The following table covers 7 crystals of space group P6/m. The maximum atomic spin moment and lattice parameter c given there were calculated in VASP with PBE.

```
crystal     max. spin moment of an atom (μB)  c (Å)
Ta6NbMn6C8                              1.10   2.99
Ta7Mn6C8                                1.07   2.99
Nb7Fe6C8                                0.85   3.00
NbV6Fe6C8                               0.17   2.79
Zr6TaNi6B8                              0.00   3.35
Ta7Ni6C8                                0.00   3.00
V7Ni6B8                                 0.00   3.10
```

Although the lattice parameter c of Ta7Mn6C8 and that of Ta7Ni6C8 are almost equal, at 2.99 Å and 3.00 Å, their maximum atomic spin moment differs clearly: 1.07 μB against 0.00 μB. Crystals with a larger lattice parameter c tend, on the whole, to have a smaller maximum atomic spin moment. An exception can be seen in Ta6NbMn6C8, whose lattice parameter c (2.99 Å) is larger than that of NbV6Fe6C8 (2.79 Å), while its maximum atomic spin moment (1.10 μB) is larger than that of NbV6Fe6C8 (0.17 μB). Of the crystals in the table, 3 contain nickel. Their mean maximum atomic spin moment is 0.00 μB, while that of the others is 0.80 μB.